Density, formation energy and mean nearest-neighbour distance of crystals of space group P4/mmm that contain oxygen

For this table we took 12 crystals of space group P4/mmm that contain oxygen and ran PBEsol calculations in the unnamed code to get their density, formation energy and mean nearest-neighbour distance. The mean atomic mass was simply worked out from each formula and was not part of the calculated results.

```
crystal,density (g/cm³),mean atomic mass (u),formation energy (eV/atom),mean nearest-neighbour distance (Å)
ZrSiO4,5.361,30.55,-2.4106,2.061
SrTa2SnO6,8.476,66.42,-2.4885,2.170
Sr2NbRuO6,6.218,46.52,-2.4998,2.132
MgSc2ZrO6,4.150,30.14,-2.6141,2.109
Ca2TiMnO6,4.291,27.90,-2.7540,2.021
YAlBi2O6,7.934,62.98,-1.8607,2.099
LuAlBi2O6,9.319,71.59,-1.9266,2.086
La3Ti2RuO9,6.976,50.50,-2.9199,2.085
SrHfAl2O6,6.957,41.61,-3.0030,1.973
La3Ti2AlO9,6.551,45.56,-3.3151,2.070
SrHfTi2O6,6.710,45.78,-2.8081,2.053
CrWO6,5.412,41.48,-1.6855,1.832
```

We looked for a link between formation energy and mean atomic mass and, for these crystals, did not find a clear one.